Listed below are 10 crystals that contain zinc. For each, the minimum direct gap and mean nearest-neighbour distance were calculated with LDA, using CP2K 2026.2.

| crystal | minimum direct gap (eV) | mean nearest-neighbour distance (Å) |
|---|---|---|
| Mg6ZnCdSe8 (C2/m) | 0.440 | 2.6877 |
| Mg5ZnSe6 (C2/m) | 1.100 | 2.6862 |
| Zn5CdTe6 (P31m) | 1.215 | 2.6206 |
| ZnCd3Se4 (P-43m) | 0.537 | 2.5024 |
| Zn3HgTe3S (Pmm2) | 0.549 | 2.4819 |
| Zn3CdSe4 (P-4m2) | 0.896 | 2.4480 |
| MgZn2Se3 (P3m1) | 1.353 | 2.4416 |
| Zn2Cd5S7 (R3m) | 0.969 | 2.4179 |
| Mg5ZnO6 (C2/m) | 3.527 | 2.0937 |
| ZrZnO3 (R3c) | 3.794 | 1.9915 |

In most cases, the crystal with the larger mean nearest-neighbour distance has the smaller minimum direct gap. Some pairs break this pattern. Against the trend, the minimum direct gap of Mg5ZnSe6 is larger than that of Zn3HgTe3S, at 1.100 eV against 0.549 eV. This holds although the mean nearest-neighbour distance of Mg5ZnSe6 is larger, at 2.6862 Å against 2.4819 Å. The largest value of the mean nearest-neighbour distance is 2.6877 Å, for Mg6ZnCdSe8. The smallest is 1.9915 Å, for ZrZnO3.